**Computed defect formation energy and outward shift of the neighbours in point defects in crystals that contain selenium**

For 8 point defects in crystals that contain selenium, we collect here the defect formation energy and outward shift of the neighbours as obtained from PET-OMat-S+D3(BJ) calculations carried out in UPET.

| crystal | crystal structure | defect | defect formation energy (eV) | mean outward shift of neighbours (Å) |
|---|---|---|---|---|
| WMoSeS3 | P3m1 | W vacancy, cell of 23 atoms | 6.2 | -0.02 |
| Hf3Se5S | P3m1 | Se-on-S antisite, cell of 36 atoms | 0.5 | 0.04 |
| Ga4Te2SeS | P3m1 | S vacancy, cell of 31 atoms | 3.2 | -0.14 |
| ScSb3Te2Se4 | R3m | Se vacancy (next to 3 Sb and 3 Sc), cell of 29 atoms | 2.5 | 0.01 |
| W2MoSe2S4 | Cm | S vacancy (site 1 of 4), cell of 26 atoms | 3.5 | -0.01 |
| Ga3InSe3S | P3m1 | In-on-Se antisite (site 3 of 3), cell of 32 atoms | 2.8 | -0.04 |
| HfSeS | Pm | Se-on-S antisite (site 3 of 4), cell of 24 atoms | 0.6 | 0.03 |
| Cd2SeS | P-4m2 | Se-on-Cd antisite, cell of 32 atoms | 2.7 | 0.00 |

Crystals with a larger outward shift of the neighbours tend to have a lower defect formation energy. Among the departures from this tendency is the W vacancy in WMoSeS3. Its outward shift of the neighbours of -0.02 Å exceeds the -0.14 Å of the S vacancy in Ga4Te2SeS, whereas its defect formation energy (6.2 eV) is higher than the 3.2 eV found for the S vacancy in Ga4Te2SeS. Of all entries, the Se-on-S antisite in Hf3Se5S shows the largest outward shift of the neighbours and the S vacancy in Ga4Te2SeS the smallest.

These energies describe neutral defects and are referred to the pure elements as the source and sink of atoms.